## Calculated mean nearest-neighbour distance, maximum zone-centre phonon frequency without LO shift and bulk modulus of crystals that contain nitrogen

Below are mean nearest-neighbour distance, maximum zone-centre phonon frequency without LO shift and bulk modulus of 8 crystals that contain nitrogen. All values were calculated with PET-MAD-S 1.6 in UPET 0.3.1.

```
crystal,mean nearest-neighbour distance (Å),"max. phonon at Γ, no LO shift (cm⁻¹)",bulk modulus (GPa)
InN (rock salt),2.3264,285,187.4
In4AsN3 (P-43m),2.2554,476,105.6
ZrNb2CN2 (I4/mmm),2.2056,617,239.6
Nb3Mo2N5 (R-3m),2.1711,539,258.5
Sc2AlN3 (C2/m),2.1087,748,208.2
Ta2VCN2 (Amm2),2.0055,749,297.9
ScAlIn2N4 (I-42m),2.0010,663,152.8
WN (wurtzite),1.9735,707,261.5
```

Of all crystals here, Ta2VCN2 has the highest maximum zone-centre phonon frequency without LO shift and InN the lowest. Where the maximum zone-centre phonon frequency without LO shift is higher, the mean nearest-neighbour distance is usually smaller. An exception: Sc2AlN3 has a higher maximum zone-centre phonon frequency without LO shift than ScAlIn2N4 (748 cm⁻¹ against 663 cm⁻¹), while its mean nearest-neighbour distance is larger (2.1087 Å against 2.0010 Å). Split by whether they contain indium, the crystals give mean maximum zone-centre phonon frequency without LO shift values of 475 cm⁻¹ (3 crystals) and 672 cm⁻¹ (the rest).